### Summary of computed density of states near the Fermi level and work function for films that contain hafnium

The table lists the density of states near the Fermi level and work function of 11 films that contain hafnium, calculated with r2SCAN in the unnamed plane-wave code. Prior to these calculations, the structures were relaxed with PBE.

```json
[
  {"crystal": "Hf4CdPt(100)", "crystal structure": "C2/m", "film": "5.8 Å", "DOS within 0.2 eV of the Fermi level (states/eV per atom)": 1.966, "work function (eV)": 3.9},
  {"crystal": "ZrHf3CdPt(100)", "crystal structure": "–", "film": "12 Å, Zr at the surface", "DOS within 0.2 eV of the Fermi level (states/eV per atom)": 1.172, "work function (eV)": 4.0},
  {"crystal": "HfOs2(10-10)", "crystal structure": "P6_3/mmc", "film": "13.5 Å", "DOS within 0.2 eV of the Fermi level (states/eV per atom)": 1.064, "work function (eV)": 4.1},
  {"crystal": "HfPtBi(110)", "crystal structure": "I4mm", "film": "7.2 Å", "DOS within 0.2 eV of the Fermi level (states/eV per atom)": 0.670, "work function (eV)": 3.9},
  {"crystal": "HfNbAlC(10-10)", "crystal structure": "P-3m1", "film": "5.5 Å", "DOS within 0.2 eV of the Fermi level (states/eV per atom)": 0.653, "work function (eV)": 4.3},
  {"crystal": "ZrHfSi2(010)", "crystal structure": "Pmc2_1", "film": "15.9 Å", "DOS within 0.2 eV of the Fermi level (states/eV per atom)": 0.541, "work function (eV)": 3.9},
  {"crystal": "Zr3HfNb2C3N3(10-10)", "crystal structure": "P31m", "film": "4.8 Å", "DOS within 0.2 eV of the Fermi level (states/eV per atom)": 0.520, "work function (eV)": 3.5},
  {"crystal": "HfTi3CN3(11-20)", "crystal structure": "R3m", "film": "6.2 Å", "DOS within 0.2 eV of the Fermi level (states/eV per atom)": 0.510, "work function (eV)": 3.4},
  {"crystal": "ZrHf3CN3(11-20)", "crystal structure": "R3m", "film": "8.1 Å", "DOS within 0.2 eV of the Fermi level (states/eV per atom)": 0.440, "work function (eV)": 3.1},
  {"crystal": "Hf3NbC4(11-20)", "crystal structure": "R-3m", "film": "4.9 Å", "DOS within 0.2 eV of the Fermi level (states/eV per atom)": 0.395, "work function (eV)": 3.7},
  {"crystal": "HfSi2(110)", "crystal structure": "Cmcm", "film": "7.1 Å", "DOS within 0.2 eV of the Fermi level (states/eV per atom)": 0.361, "work function (eV)": 3.2}
]
```

On the whole, the density of states near the Fermi level and the work function rose together: crystals whose density of states near the Fermi level was higher mostly also had a larger work function. Compared with HfNbAlC(10-10), Hf4CdPt(100) had a higher density of states near the Fermi level (1.966 states/eV per atom against 0.653 states/eV per atom) but a smaller work function (3.9 eV against 4.3 eV), contrary to the trend. HfTi3CN3(11-20) and Hf3NbC4(11-20) also ran counter to the tendency, in that HfTi3CN3(11-20) had a higher density of states near the Fermi level than Hf3NbC4(11-20) (0.510 states/eV per atom and 0.395 states/eV per atom, respectively) but a work function that was smaller (3.4 eV compared with 3.7 eV). The work function ranged from 3.1 eV for ZrHf3CN3(11-20) to 4.3 eV for HfNbAlC(10-10). The 3 crystals that contain nitrogen had a mean work function of 3.3 eV, compared with 3.9 eV for the remainder.